### Lattice parameter a and minimum direct gap for a set of crystals of space group Fm-3m that contain bromine

The values in the table below are the lattice parameter a and minimum direct gap of 13 crystals of space group Fm-3m that contain bromine, calculated with PBEsol using SIESTA 5.4.2. The column with the mean atomic mass needs no calculation, as it is fixed by the formula. These calculations do not settle whether each of these crystals can be made, and some of them exist only on paper.

<table>
<tr><th>crystal</th><th>a (Å)</th><th>mean atomic mass (u)</th><th>minimum direct gap (eV)</th></tr>
<tr><td>Cs2CuAsBr6</td><td>10.63</td><td>88.37</td><td>1.280</td></tr>
<tr><td>Cs2AgSbBr6</td><td>11.12</td><td>97.49</td><td>1.878</td></tr>
<tr><td>K2PtBr6</td><td>10.11</td><td>83.63</td><td>0.723</td></tr>
<tr><td>K2AgSbBr6</td><td>11.05</td><td>78.72</td><td>1.877</td></tr>
<tr><td>Cs2NaYBr6</td><td>11.18</td><td>85.71</td><td>4.100</td></tr>
<tr><td>Cs2PdBr6</td><td>10.48</td><td>94.63</td><td>0.379</td></tr>
<tr><td>Rb2PdBr6</td><td>10.32</td><td>84.09</td><td>0.221</td></tr>
<tr><td>Rb2SnBr6</td><td>10.66</td><td>85.45</td><td>0.881</td></tr>
<tr><td>Rb2TeBr6</td><td>10.74</td><td>86.44</td><td>2.000</td></tr>
<tr><td>Na2AgSbBr6</td><td>11.00</td><td>75.50</td><td>1.876</td></tr>
<tr><td>Li2AgSbBr6</td><td>10.97</td><td>72.29</td><td>1.878</td></tr>
<tr><td>Rb2AgSbBr6</td><td>11.07</td><td>88.00</td><td>1.875</td></tr>
<tr><td>K2CuSbBr6</td><td>10.79</td><td>74.29</td><td>1.513</td></tr>
</table>

The lattice parameter a ranges from 10.11 Å for K2PtBr6 up to 11.18 Å for Cs2NaYBr6. The lattice parameter a and the minimum direct gap broadly go together here, so that a larger lattice parameter a usually comes with a larger minimum direct gap.

Not every pair fits, though. Rb2AgSbBr6 has a lattice parameter a of 11.07 Å and Rb2TeBr6 one of 10.74 Å, so Rb2AgSbBr6 is the one with the larger lattice parameter a, and still its minimum direct gap of 1.875 eV is smaller than the 2.000 eV of Rb2TeBr6. With each step down the group for the one element that changes, the lattice parameter a increases, as the series Li2AgSbBr6 10.97 Å, Na2AgSbBr6 11.00 Å, K2AgSbBr6 11.05 Å, Rb2AgSbBr6 11.07 Å, Cs2AgSbBr6 11.12 Å shows. The mean lattice parameter a is 11.04 Å for the 5 crystals that contain silver and 10.61 Å for all the others.